# Results for crystals of space group C2: Poisson's ratio and Debye temperature

For 9 crystals of space group C2, the Poisson's ratio and Debye temperature were calculated with PET-OMat-S using UPET, and the results are given below.

```
crystal       Poisson's ratio  elastic Debye temperature (K)
SiSn3S8                  0.17                         206.48
TiNbSi2Ge2               0.21                         529.19
Ta3Si2Ge4                0.24                         413.66
W2MoSi4Ge2               0.25                         476.66
Al3Ga3In2As8             0.26                         304.93
Ta4As3P                  0.27                         372.93
Cs3RbGa4S8               0.31                         141.32
Ta2Nb4CN2                0.32                         437.22
Ta4Nb2CN2                0.32                         401.95
```

In this table, Debye temperature and Poisson's ratio show no clear relation. A mean Poisson's ratio of 0.22 holds for the 4 crystals that contain silicon, and a mean of 0.30 for all others.